Crystals of space group I4/mmm: elastic constant C12, elastic constant C13, elastic constant C33 and band gap

The table below gives elastic constant C12, elastic constant C13, elastic constant C33 and band gap for 6 crystals of space group I4/mmm, all calculated with PBE using Quantum ESPRESSO.

```
crystal     C12 (GPa)  C13 (GPa)  C33 (GPa)  band gap (eV)
Cs2CdCl2F2          6      16.01      52.47            3.4
SrC2               26      16.25     176.39            1.7
Li4AgCl5           22      23.64      41.71            1.8
Sc2SeO2            61      38.22     171.71            1.2
ZrH2               94     106.81     150.92            0.0
Au                122     136.48     155.44            0.0
```

Where the elastic constant C12 is higher, the band gap is usually smaller.